Crystals of three elements: calculated Fermi velocity and volume per atom

The table lists the Fermi velocity and volume per atom of 6 crystals of three elements, calculated with r2SCAN+D3(BJ)+SOC in the unnamed plane-wave code.

\begin{tabular}{lrrr}
\hline
crystal & structure & mean Fermi velocity (×10⁵ m/s) & volume per atom (Å³) \\
\hline
TiMoN2 & P-6m2 & 2.47 & 9.59 \\
HfMoN2 & P-6m2 & 2.66 & 10.66 \\
ZrMoN2 & P-6m2 & 2.56 & 10.83 \\
LuZrN2 & R-3m & 8.44 & 12.39 \\
YZrN2 & R-3m & 8.47 & 13.01 \\
LaZrN2 & R-3m & 7.44 & 14.46 \\
\hline
\end{tabular}

- Most crystals with a higher Fermi velocity also show a larger volume per atom, although the pattern is not strict.
- Compare HfMoN2 and ZrMoN2: the Fermi velocity is 2.66 ×10⁵ m/s for HfMoN2 and 2.56 ×10⁵ m/s for ZrMoN2, yet the volume per atom of HfMoN2, 10.66 Å³, is smaller than that of ZrMoN2, 10.83 Å³.
- Of all entries, LaZrN2 has the largest volume per atom, 14.46 Å³, and TiMoN2 the smallest, 9.59 Å³.
- The series TiMoN2 9.59 Å³, ZrMoN2 10.83 Å³, HfMoN2 10.66 Å³ changes only one element, down its group, yet the volume per atom goes up at some steps and down at others.